## Point defects in crystals that contain antimony: change in volume per atom and distance to the site's neighbours

Below you will find 13 point defects in crystals that contain antimony with their change in volume per atom and distance to the site's neighbours, all of them computed with PBE in ABINIT.

\begin{tabular}{lrrrr}
\hline
crystal & crystal structure & defect & change in volume (\%) & mean distance to neighbours (Å) \\
\hline
In4SbP2N & Pmm2 & 25\% Sn & 1.18 & 2.31 \\
AlSb & I-4m2 & 25\% Sn, −1.5\% biaxial strain in the (001) plane & 5.09 & 2.90 \\
InSb & wurtzite & 25\% Pb & 4.82 & 3.03 \\
AlB2SbP2 & P3m1 & Ge-doped, cell of 24 atoms & -2.75 & 2.11 \\
GaSb & zinc blende & 25\% Si & 0.50 & 2.68 \\
GaInSbP & P3m1 & 25\% Si, −2.4\% biaxial strain in the (0001) plane & 1.23 & 2.51 \\
AlGa3Sb3P & Cm & 16.7\% Ge & 1.04 & 2.66 \\
GaInSb2 & P3m1 & 25\% Te & 3.44 & 2.82 \\
Al3SbAs2 & P3m1 & 16.7\% Be & -4.39 & 2.38 \\
Ga8Sb3As2P3 & Pm & Sn-doped, cell of 32 atoms & -0.35 & 2.64 \\
In4SbAsP2 & R3m & 25\% Sn & 2.68 & 2.72 \\
In2SbAs & P3m1 & 25\% Zn & -6.68 & 2.62 \\
In2SbP & P-4m2 & 25\% Sn & 2.06 & 2.78 \\
\hline
\end{tabular}

As a rule, a larger change in volume per atom goes with a larger distance to the site's neighbours in this table, with some exceptions. This does not hold for In4SbP2N with 25% Sn and Sn-doped Ga8Sb3As2P3. Although In4SbP2N with 25% Sn has a larger change in volume per atom, 1.18 % against -0.35 %, its distance to the site's neighbours of 2.31 Å is smaller than the 2.64 Å of Sn-doped Ga8Sb3As2P3. Of all the crystals here, InSb with 25% Pb has the largest distance to the site's neighbours (3.03 Å), while Ge-doped AlB2SbP2 has the smallest (2.11 Å).